Calculations with PBE, run in VASP, supplied the formation energies of the 16 crystals of space group Pnma collected in the table below. One column stands apart: the mean atomic mass is read off the formula, not obtained from the calculations.

```
crystal,mean atomic mass (u),formation energy (eV/atom)
ZrTe,109,-0.88
TbVGe,94,-0.48
SmGaNi,93,-0.59
CoReP,92,-0.35
ErNi2Ge,89,-0.64
DyNi2Ge,88,-0.63
ErCoSi,85,-0.75
HfVC,80,-0.47
TbFe5Sn,80,-0.10
NbPdSi,76,-0.69
TbAl3Ni,60,-0.59
NdCrS3,58,-1.70
Na2Te,58,-0.91
MgCrAs,50,-0.24
MnCoP,48,-0.66
MnCr2B,42,-0.18
```

Knowing the mean atomic mass of a crystal here says little about its formation energy, as the two do not follow each other in any clear way. The highest formation energy in the table belongs to TbFe5Sn, at -0.10 eV/atom, while NdCrS3 sits at the other end with -1.70 eV/atom.